**Table of longitudinal speed of sound, shear modulus and mean nearest-neighbour distance: crystals of space group Pm that contain sulfur**

The table lists the longitudinal speed of sound, shear modulus and mean nearest-neighbour distance of 9 crystals of space group Pm that contain sulfur, calculated with PET-MAD-S 1.6 in UPET 0.3.1. The mean atomic mass comes from the chemical formula, not from the calculations.

```
crystal       longitudinal speed of sound (km/s)  shear modulus (GPa)  mean nearest-neighbour distance (Å)  mean atomic mass (u)
Mg4TeSeS2                                   4.93                   17                                2.512                 45.99
Cu6MoSnS8                                   4.83                   25                                2.276                 53.28
Zn6TeSe3S2                                  4.50                   30                                2.405                 68.41
Zn3Be2Te3SeS                                4.33                   29                                2.373                 70.80
MgZnCd2TeS3                                 4.23                   18                                2.456                 67.29
ZnCd3SeS3                                   4.17                   18                                2.453                 72.22
Zn8Te5Se2S                                  3.99                   26                                2.499                 84.44
Cd8Te3Se3S2                                 3.42                   14                                2.645                 98.94
Cd2Hg2TeSeS2                                3.21                   14                                2.614                112.09
```

Where the mean nearest-neighbour distance is larger, the shear modulus is usually lower. Compare Zn6TeSe3S2 with Cu6MoSnS8: the mean nearest-neighbour distance is 2.405 Å against 2.276 Å, while the shear modulus is 30 GPa against 25 GPa, so Zn6TeSe3S2 has the higher shear modulus despite the larger mean nearest-neighbour distance. Another case runs against the trend. Zn8Te5Se2S has a larger mean nearest-neighbour distance than ZnCd3SeS3, 2.499 Å against 2.453 Å, but its shear modulus of 26 GPa is higher than the 18 GPa of ZnCd3SeS3.